Values of electron affinity and ionisation energy for films that contain sulfur

Calculated electron affinity and ionisation energy are given here for 9 films that contain sulfur. The method is PBEsol, and the program is VASP.

```
crystal            crystal structure    film  electron affinity (eV)  ionisation energy (eV)
MgZn3S4(11-20)                  P3m1   5.7 Å                    3.31                   6.195
HfSnS4(010)                       Pc   6.3 Å                    5.35                   6.167
Na4SnS4(001)                 P-42_1c  10.4 Å                    3.80                   5.908
MgCd3Te2S2(11-20)                R3m   8.7 Å                    4.07                   5.620
Ga2In2Te5S(010)                   Cm   4.2 Å                    4.14                   5.593
Mg2SeS(110)                   P4/mmm  10.6 Å                    3.11                   5.521
Zn2Cd2TeS3(11-20)               P3m1   8.1 Å                    3.90                   5.434
Hg5Te2Se2S(11-20)                R3m   8.8 Å                    4.54                   5.145
CdPb3S4(11-20)                  R-3m   4.1 Å                    3.03                   5.013
```

Across this table, knowing the ionisation energy of a crystal says little about its electron affinity.